**Point defects in crystals that contain oxygen: calculated maximum gap near the Fermi level and maximum atomic spin moment**

All entries in the table below, the maximum gap near the Fermi level and maximum atomic spin moment of 15 point defects in crystals that contain oxygen, are results of calculations with HISS performed in the unnamed code. The crystal structures had been relaxed beforehand with r2SCAN.

| crystal | crystal structure | defect | max. gap near the Fermi level (eV) | max. spin moment of an atom (μB) |
|---|---|---|---|---|
| ScNbO4 | P2/c | Sn-doped, cell of 48 atoms | 4.768 | 0.40 |
| CaCl2O4 | – | Ca vacancy, sheet, cell of 27 atoms | 4.712 | 0.08 |
| CoMoTeO6 | – | O vacancy (1-fold site), sheet, cell of 35 atoms | 2.239 | 2.72 |
| PbTiO3 | P4mm | P-doped, cell of 40 atoms | 2.732 | 0.32 |
| SiO2 | P4_12_12 | Pt-doped, cell of 24 atoms | 3.375 | 0.95 |
| Sr3V2O8 | R-3m | Hf-doped, cell of 26 atoms | 4.658 | 0.28 |
| Ba2ZrO4 | I4/mmm | Sc-doped, cell of 35 atoms | 4.591 | 0.44 |
| PbO2 | Pbcn | In-doped, cell of 24 atoms | 1.000 | 0.51 |
| Sr3GeO5 | P-43m | Al-doped, cell of 36 atoms | 4.194 | 0.25 |
| Ti3PbO7 | P2_1/m | In-doped, cell of 44 atoms | 3.096 | 0.34 |
| SrO2 | Cmcm | La-doped, cell of 36 atoms | 4.127 | 0.51 |
| BeO | wurtzite | H-doped, cell of 72 atoms | 6.241 | 0.07 |
| SrSiO3 | C2/c | In-doped, cell of 30 atoms | 4.908 | 0.35 |
| LiRuBi2O6 | P2_1/c | Li vacancy, cell of 39 atoms | 1.246 | 1.86 |
| Ba2LaRuO6 | R-3 | N-doped, cell of 30 atoms | 2.518 | 2.01 |

In this set, no crystal exceeds the O vacancy in CoMoTeO6 in maximum atomic spin moment (2.72 μB), and none falls below H-doped BeO (0.07 μB). There is a general tendency for the maximum gap near the Fermi level to be smaller where the maximum atomic spin moment is larger. Compare Sn-doped ScNbO4 with Al-doped Sr3GeO5. Although Sn-doped ScNbO4 has the larger maximum atomic spin moment (0.40 μB versus 0.25 μB), its maximum gap near the Fermi level of 4.768 eV is larger than that of Al-doped Sr3GeO5, which is 4.194 eV.